This table holds the volume per atom, density and maximum zone-centre phonon frequency without LO shift of 12 crystals of space group R3m. All values were computed in GPAW 26.7.0 at the PBEsol level.

```
crystal  volume per atom (Å³)  density (g/cm³)  max. phonon at Γ, no LO shift (cm⁻¹)
CdHgS2                  25.10              6.2                                   292
Si3Ge                   20.77              3.1                                   491
Si3Ge7                  22.04              4.5                                   466
Mg2BiCl                 26.30              4.6                                   258
PbTiO3                  12.34              8.2                                   568
Si3Sn                   23.34              3.6                                   466
Cd2AsCl                 28.56              4.9                                   225
Si3Pb                   24.28              5.0                                   451
Sc2CS                   19.36              2.9                                   656
KBrO3                   16.73              3.3                                   767
Cd2PI                   30.74              5.2                                   299
Cd2AsI                  32.56              5.4                                   207
```

Of the crystals in the table, KBrO3 has the highest maximum zone-centre phonon frequency without LO shift, 767 cm⁻¹, and Cd2AsI the lowest, 207 cm⁻¹. The maximum zone-centre phonon frequency without LO shift and the volume per atom tend to run against each other. A higher maximum zone-centre phonon frequency without LO shift usually comes with a smaller volume per atom. One case against the tendency: Cd2PI has a maximum zone-centre phonon frequency without LO shift of 299 cm⁻¹ and Mg2BiCl one of 258 cm⁻¹, but the volume per atom of Cd2PI (30.74 Å³) is larger than that of Mg2BiCl (26.30 Å³). Averaged over the 4 crystals that contain cadmium, the maximum zone-centre phonon frequency without LO shift is 256 cm⁻¹. Over the rest it is 515 cm⁻¹. For Si3Ge 491 cm⁻¹, Si3Sn 466 cm⁻¹, Si3Pb 451 cm⁻¹, where one element moves down its group, the maximum zone-centre phonon frequency without LO shift goes down at each step.